PET-OMAD-S calculations in UPET supplied the distance to the site's neighbours and substitution energy of the 11 point defects in crystals that contain selenium in the following table.

| crystal | crystal structure | defect | mean distance to neighbours (Å) | substitution energy (eV) |
|---|---|---|---|---|
| ZnCdSeS | P3m1 | Br-doped, cell of 36 atoms | 2.7401 | 0.0 |
| Cd2SeS | P4/mmm | I-doped, cell of 32 atoms | 3.0002 | 0.1 |
| GaCuSe2 | I-42d | Zn-doped, cell of 32 atoms | 2.4280 | 0.0 |
| Cd2TeSe | R3m | P-doped, cell of 28 atoms | 2.4912 | 1.5 |
| Cu4SeO | P-43m | Br-doped, cell of 24 atoms | 2.2454 | 1.3 |
| Cu2SeBr | R3m | S-doped, cell of 28 atoms | 2.1838 | 0.2 |
| Ge2SnTe2Se | P3m1 | Sb-doped, cell of 24 atoms | 2.9374 | 0.9 |
| PbSe2 | I4/mcm | P-doped, cell of 24 atoms | 2.2860 | 0.8 |
| Ta4SeS | P4mm | Te-doped, cell of 24 atoms | 2.8981 | 1.3 |
| Cu2GeSe2S | Cmc2_1 | N-doped, cell of 36 atoms | 1.9340 | 1.1 |
| TiSe | NiAs type | I-doped, cell of 36 atoms | 2.7336 | 2.1 |

No clear relation between the distance to the site's neighbours and the substitution energy appears in this table. The distance to the site's neighbours hardly separates Br-doped ZnCdSeS (2.7401 Å) from I-doped TiSe (2.7336 Å), yet the substitution energy does, at 0.0 eV and 2.1 eV.

The defects are neutral, and their energies refer to atoms exchanged with the pure elements.